Effective electron mass, density, effective hole mass and volume per atom calculated for crystals that contain germanium

Using VASP, we computed the effective electron mass, density, effective hole mass and volume per atom of 10 crystals that contain germanium at the r2SCAN level. The results are listed in the table.

```
crystal     structure  electron mass (mₑ)  density (g/cm³)  hole mass (mₑ)  volume per atom (Å³)
CsGeI2Br       P4/mmm                0.10             4.53           0.059                  39.5
Sc2GeS4         I-4m2                0.49             3.35           0.185                  20.6
Cu4SiGeS6          P1                0.23             4.25           0.504                  17.8
K2Hg3Ge2S8         C2                0.39             4.50           0.903                  26.6
NaAgGeS3         P2_1                0.32             3.51           1.265                  23.6
Sr6GeO8         Fm-3m                0.39             4.77           1.314                  16.9
SiGe2SnO8        C2/m                0.28             6.07           1.390                   9.6
ZrSiGe2O8          Pm                0.56             5.54           1.581                   9.8
HfSi2GeO8      P222_1                0.46             5.83           1.936                  10.3
Ge2Bi2O7        Fd-3m                0.55             8.52           2.688                  12.0
```

In general, the effective hole mass increases with the density, so that a higher density mostly goes along with a larger effective hole mass. Comparing CsGeI2Br and NaAgGeS3 shows a deviation from this behaviour, since CsGeI2Br combines a higher density (4.53 g/cm³ against 3.51 g/cm³) with an effective hole mass that is smaller (0.059 mₑ against 1.265 mₑ).